For 8 point defects in crystals that contain germanium, the table gives density of states near the Fermi level and change in volume per atom. The values come from PBEsol calculations run in GPAW.

| crystal | crystal structure | defect | DOS within 0.4 eV of the Fermi level (states/eV per atom) | change in volume (%) |
|---|---|---|---|---|
| Ge | I4_1/amd | 3.12% As, +0.5% biaxial strain in the (001) plane | 0.13 | 0.5 |
| WSiGe | I4mm | 20% Ta | 0.25 | 1.4 |
| Ge7Sn | R3m | Ga-doped, cell of 32 atoms | 0.10 | -1.6 |
| Ti2SiGe | Pmma | 25% Sb | 0.75 | 3.6 |
| Si3Ge3SnC | Pm | 16.7% As | 0.18 | 0.3 |
| Si3Ge7C6 | Cm | 16.7% P | 0.17 | 7.4 |
| Ca2Cd6SiGe | P4mm | 8.33% In | 0.39 | 0.4 |
| Ti2Zn3Ge3 | C2/m | Li-doped, cell of 24 atoms | 0.45 | -0.2 |

Si3Ge7C6 with 16.7% P and Ga-doped Ge7Sn mark the two ends of the range in change in volume per atom, with 7.4 % and -1.6 %. No clear trend links change in volume per atom to density of states near the Fermi level in this set.